For 14 crystals of space group Pmn2_1, volume per atom and transverse speed of sound were computed using PET-MAD-S 1.6 in UPET, and the results are collected below.

| crystal | volume per atom (Å³) | transverse speed of sound (km/s) |
|---|---|---|
| InCd2AgS4 | 25.0 | 1.7 |
| IrAsS | 17.0 | 3.1 |
| Ga2AsCl | 26.7 | 1.8 |
| Li3BiO4 | 11.9 | 2.5 |
| Al2SbAs | 26.1 | 2.9 |
| CuInS2 | 21.3 | 2.2 |
| SiCN2 | 8.9 | 7.0 |
| CsRbBa2I6 | 48.8 | 1.2 |
| IrTeSe | 22.0 | 2.1 |
| MoTeSe | 21.7 | 3.0 |
| HgCdSe2 | 29.3 | 1.5 |
| NbMoO4 | 11.4 | 3.8 |
| TiWO5 | 13.1 | 3.0 |
| GaAlN2 | 10.9 | 5.0 |

The volume per atom ranges from 8.9 Å³ for SiCN2 to 48.8 Å³ for CsRbBa2I6. In general, the transverse speed of sound falls as the volume per atom rises, with a few departures.

Not every pair fits. MoTeSe has 21.7 Å³ for the volume per atom and Li3BiO4 has 11.9 Å³, but the transverse speed of sound of MoTeSe (3.0 km/s) is higher than that of Li3BiO4 (2.5 km/s). Mean volume per atom: 12.1 Å³ for the 3 crystals that contain oxygen, 23.4 Å³ for all others.